### Computed net spin moment per atom and density of states near the Fermi level of selected films that contain silicon

The following table gives calculated net spin moment per atom and density of states near the Fermi level for 7 films that contain silicon. The calculations used PBE and were carried out with GPAW.

| crystal | crystal structure | film | net moment per atom (μB) | DOS within 0.2 eV of the Fermi level (states/eV per atom) |
|---|---|---|---|---|
| VCo2Si(110) | Heusler | 4.0 Å | 0.2 | 0.864 |
| LaMn2Si2(101) | I4/mmm | 3.8 Å | 1.2 | 0.824 |
| Fe2Si(10-10) | P-3m1 | 13.6 Å | 0.9 | 0.664 |
| LaMnSi2(001) | Cmcm | 4.0 Å | 0.9 | 0.644 |
| HfTi2NbSi4(010) | – | 10 Å, Nb at the surface | 0.1 | 0.686 |
| Mn2SiGe(001) | P2_1 | 13.8 Å | 0.7 | 0.707 |
| TaMnSi4(100) | C2/m | 11.7 Å | 0.2 | 0.511 |

These data do not suggest a clear dependence of the net spin moment per atom on the density of states near the Fermi level. Of the crystals listed, VCo2Si(110) has the highest density of states near the Fermi level (0.864 states/eV per atom) and TaMnSi4(100) the lowest (0.511 states/eV per atom).